On the Fermi velocity, minimum optical phonon frequency and lattice parameter a of crystals of the Cu3Au type

In the table that follows, 20 crystals of the Cu3Au type are listed together with their Fermi velocity, minimum optical phonon frequency and lattice parameter a, as calculated with PBEsol in VASP 6.6.1.

```
crystal  mean Fermi velocity (×10⁵ m/s)  min. optical phonon at Γ (cm⁻¹)  a (Å)
InNi3                              2.28                           132.71  3.684
Ir3Mo                              4.68                           117.92  3.850
TaPd3                              2.11                           111.86  3.916
VMn3                               3.61                           152.59  3.531
Ir3Si                              2.98                            67.04  3.795
Mn3Si                              1.99                           231.99  3.538
Co3W                               2.31                           159.97  3.550
YPt3                               4.06                           123.99  4.062
ZnAl3                             14.45                           130.60  3.982
ZrCo3                              2.44                           129.98  3.684
NbZn3                              5.58                           146.46  3.878
Ta3Ag                              3.79                           120.17  4.109
Ta3Ni                              3.56                           109.24  4.001
CuMo3                              6.25                           194.83  3.854
TaPt3                              2.57                           104.07  3.951
MgPb3                              7.59                            40.47  4.817
TiIr3                              4.86                           133.39  3.834
MnAl3                              4.28                           203.65  3.815
YAu3                               6.98                            61.19  4.275
TaHg3                              6.26                            68.36  4.267
```

The highest minimum optical phonon frequency in the table is found for Mn3Si (231.99 cm⁻¹), and the lowest minimum optical phonon frequency for MgPb3 (40.47 cm⁻¹). The minimum optical phonon frequency and the lattice parameter a are broadly related in the opposite sense, a higher minimum optical phonon frequency usually going with a smaller lattice parameter a. An exception is provided by ZnAl3 and Ir3Si. The minimum optical phonon frequency is higher for ZnAl3, at 130.60 cm⁻¹ compared with 67.04 cm⁻¹, yet the lattice parameter a of ZnAl3 is larger, at 3.982 Å compared with 3.795 Å. Averaged over the 3 crystals that contain manganese, the minimum optical phonon frequency amounts to 196.08 cm⁻¹. For the rest of the table the corresponding mean is 114.84 cm⁻¹.